The table below lists 7 crystals that contain oxygen with their effective hole mass, minimum direct gap and maximum zone-centre phonon frequency without LO shift, all calculated with PBE+D3(BJ) in the unnamed code.

```
crystal	structure	hole mass (mₑ)	minimum direct gap (eV)	max. phonon at Γ, no LO shift (cm⁻¹)
KLiH2O2	C2	3.04	3.53	3700.2
As4S3O3	C2	1.77	2.33	670.9
AsPO4	Pnma	3.14	4.91	1217.8
V2O5	P2_1/m	2.77	1.78	1068.2
ZnSnO2	P4/nmm	0.65	1.50	526.3
Al2O3	R-3	2.10	5.90	730.1
V2O5	Pmmn	3.17	2.12	1027.0
```

On the whole, the maximum zone-centre phonon frequency without LO shift goes up with the effective hole mass: where the effective hole mass is larger, the maximum zone-centre phonon frequency without LO shift is mostly higher too. The trend does not hold for V2O5 (Pmmn) and KLiH2O2. The effective hole mass is 3.17 mₑ for V2O5 (Pmmn) and 3.04 mₑ for KLiH2O2, while the maximum zone-centre phonon frequency without LO shift is 1027.0 cm⁻¹ for V2O5 (Pmmn), which is lower than the 3700.2 cm⁻¹ of KLiH2O2. Looking at the effective hole mass, V2O5 (Pmmn) comes out on top with 3.17 mₑ, and ZnSnO2 comes last with 0.65 mₑ.